Listed: 11 crystals that contain tungsten, with their density and mean nearest-neighbour distance from rev-vdW-DF2 calculations in Quantum ESPRESSO. The mean atomic mass follows directly from the formula and was not calculated.

```
crystal,structure,density (g/cm³),mean atomic mass (u),mean nearest-neighbour distance (Å)
VWMo2Te8,Pmm2,7.89,121,2.719
WS2,P6_3mc,7.73,83,2.431
WMoCl4O4,Pm,3.37,49,1.976
WBiBr,P-6m2,11.18,158,2.803
ZrWSeS3,P3m1,5.97,75,2.516
PtWTe2S2,P3m1,8.70,116,2.577
WCl6,Im-3m,2.72,57,2.301
TaWMo2Se8,P3m1,7.83,99,2.551
WMoTe2Se2,P3m1,8.36,115,2.615
CrWSe2S2,P3m1,6.88,76,2.403
TaNbW2Se8,Pmm2,8.25,106,2.570
```

The mean nearest-neighbour distance is largest for WBiBr (2.803 Å) and smallest for WMoCl4O4 (1.976 Å). The mean nearest-neighbour distance tends to be larger where the mean atomic mass is higher. This does not hold for WS2 and ZrWSeS3. The mean atomic mass of WS2, 83 u, exceeds the 75 u of ZrWSeS3, but the mean nearest-neighbour distance of WS2 is smaller: 2.431 Å against 2.516 Å.